Calculated defect formation energy, maximum shift of a host atom and outward shift of the neighbours of 9 point defects in crystals that contain niobium are collected in the table. All values were obtained with PBE+D3(BJ) in VASP 6.6.1.

```
crystal,crystal structure,defect,defect formation energy (eV),max. shift of a host atom (Å),mean outward shift of neighbours (Å)
NbTeSe,P-6m2,"Se-on-Te antisite, cell of 24 atoms",-0.68,0.04,-0.038
NbMoSe2S2,P3m1,"Mo-on-Nb antisite, cell of 24 atoms",0.45,0.04,-0.034
NbWSe2S2,P3m1,"S-on-Se antisite (next to 3 W), cell of 24 atoms",-0.53,0.02,-0.025
Nb2W2SeS7,Pm,"S vacancy (site 7 of 7), cell of 23 atoms",3.51,0.06,-0.018
HfNbS4,P-3m1,"Hf-on-Nb antisite, cell of 24 atoms",-1.63,0.03,0.033
NbSeS,P-3m1,"Nb vacancy, cell of 23 atoms",4.56,0.54,0.054
Nb2SeS3,P3m1,"Se-on-S antisite (site 1 of 3), cell of 24 atoms",0.44,0.07,0.070
NbMoSe4,P-3m1,"Se vacancy (site 3 of 4), cell of 35 atoms",2.74,0.23,0.152
NbSnS4,P2/m,"Sn-on-S antisite (next to 2 Nb and 1 Sn), cell of 24 atoms",0.62,0.49,0.200
```

Values of the maximum shift of a host atom lie between 0.02 Å, for the S-on-Se antisite in NbWSe2S2, and 0.54 Å, for the Nb vacancy in NbSeS. The maximum shift of a host atom mostly increases together with the defect formation energy. Compared with the Sn-on-S antisite in NbSnS4, the S vacancy in Nb2W2SeS7 has a higher defect formation energy (3.51 eV against 0.62 eV) but a smaller maximum shift of a host atom (0.06 Å against 0.49 Å), contrary to the trend.